Calculated effective hole mass and band gap of crystals that contain magnesium

The table below lists the effective hole mass and band gap of 6 crystals that contain magnesium, all calculated with PBEsol+D3(BJ) in GPAW. These calculations start from structures relaxed with r2SCAN, not with the method used for the properties themselves.

\begin{tabular}{lrrr}
\hline
crystal & structure & hole mass (mₑ) & band gap (eV) \\
\hline
MgCd5Se3S3 & P3m1 & 0.3 & 0.796 \\
Mg5Cd6HgTe6S6 & P31m & 0.3 & 0.379 \\
MgZn2CdS4 & P3m1 & 0.5 & 1.526 \\
Mg4BeSe5 & I-4 & 0.4 & 2.525 \\
MgCdSe2 & P3m1 & 0.4 & 1.161 \\
MgCd5SeS5 & P31m & 0.4 & 1.216 \\
\hline
\end{tabular}

There is a general tendency in the table for the band gap to be larger when the effective hole mass is larger. The trend does not hold for MgZn2CdS4 and Mg4BeSe5. With 0.5 mₑ, MgZn2CdS4 has the larger effective hole mass (against 0.4 mₑ for Mg4BeSe5), but its band gap is smaller: 1.526 eV against 2.525 eV. The largest band gap in the table belongs to Mg4BeSe5 (2.525 eV), the smallest to Mg5Cd6HgTe6S6 (0.379 eV).

As is usual for PBEsol+D3(BJ), the calculated band gaps here are likely to be smaller than the measured ones.